Here are 15 crystals of two elements. Their elastic constant C12, transverse speed of sound, density and Poisson's ratio were calculated with EAM in LAMMPS 22 Jul 2025.

```
crystal             C12 (GPa)  transverse speed of sound (km/s)  density (g/cm³)  Poisson's ratio
Fe3Pd (P-6m2)             127                             2.128              9.0           0.3552
CoCu (P4/nmm)              56                             2.542              8.8           0.3157
Ni5Pd (P-3m1)             134                             2.568              9.4           0.3175
Ni2Pd (CdI2 type)         109                             2.320              9.9           0.3355
CoCu3 (R-3m)              100                             2.457              8.9           0.3236
AuPt7 (Fm-3m)             242                             1.572             21.2           0.4079
AlAg7 (Fm-3m)              88                             1.778              9.6           0.3611
Ag6Au7 (R-3m)             110                             1.258             14.5           0.4126
Ni6Pt (R-3m)              133                             2.518             11.4           0.3226
AlPd3 (Cu3Au type)        135                             2.137              9.5           0.3706
FeCo4 (I4/mmm)             74                             2.473              8.6           0.3543
TaCu5 (P6_322)            116                             2.080             11.2           0.3365
CoCu2 (CdI2 type)          97                             2.506              8.9           0.3163
Pd5Pt3 (R-3m)             217                             2.005             15.8           0.3857
NiPd (P4/nmm)              97                             2.208             10.5           0.3545
```

The density ranges from 8.6 g/cm³ for FeCo4 to 21.2 g/cm³ for AuPt7. Crystals with a higher density mostly have a higher elastic constant C12 too. One exception is Ag6Au7. Its density is higher than that of AlPd3 (14.5 g/cm³ vs 9.5 g/cm³), but its elastic constant C12 is lower (110 GPa vs 135 GPa). Averaged over the 3 crystals that contain platinum, the density is 16.1 g/cm³, against 9.9 g/cm³ for the rest.